### Table of computed formation energy, maximum zone-centre phonon frequency without LO shift, density and longitudinal speed of sound for crystals of space group Pmn2_1

This table gives calculated values of the formation energy, maximum zone-centre phonon frequency without LO shift, density and longitudinal speed of sound for 8 crystals of space group Pmn2_1. The calculations used PET-OMat-S and were carried out in UPET. It should be recognized that such calculations cannot determine whether every crystal listed can actually be prepared. Several are known only from theory.

| crystal | formation energy (eV/atom) | max. phonon at Γ, no LO shift (cm⁻¹) | density (g/cm³) | longitudinal speed of sound (km/s) |
|---|---|---|---|---|
| Fe3NiP2 | -0.49 | 452.4 | 7.22 | 6.7 |
| CoPdGe2 | -0.28 | 269.7 | 8.64 | 4.9 |
| ScAlAsP | -0.75 | 391.8 | 3.20 | 5.4 |
| RuSbAs | -0.26 | 265.6 | 8.47 | 5.2 |
| ZrTaIr2Si2 | -0.96 | 412.7 | 12.69 | 5.3 |
| NiPdSi2 | -0.45 | 415.1 | 6.74 | 5.8 |
| AlTlAsP | -0.16 | 391.9 | 5.47 | 4.1 |
| AuRuGe2 | -0.06 | 238.8 | 10.88 | 4.2 |

The table shows a tendency for the maximum zone-centre phonon frequency without LO shift to increase along with the longitudinal speed of sound, such that crystals with a higher longitudinal speed of sound mostly have a higher maximum zone-centre phonon frequency without LO shift. RuSbAs and AlTlAsP do not follow the tendency. The longitudinal speed of sound is 5.2 km/s for RuSbAs and 4.1 km/s for AlTlAsP, so higher for RuSbAs, while the maximum zone-centre phonon frequency without LO shift of RuSbAs (265.6 cm⁻¹) is lower than that of AlTlAsP (391.9 cm⁻¹). The maximum zone-centre phonon frequency without LO shift ranges from 238.8 cm⁻¹ for AuRuGe2 to 452.4 cm⁻¹ for Fe3NiP2.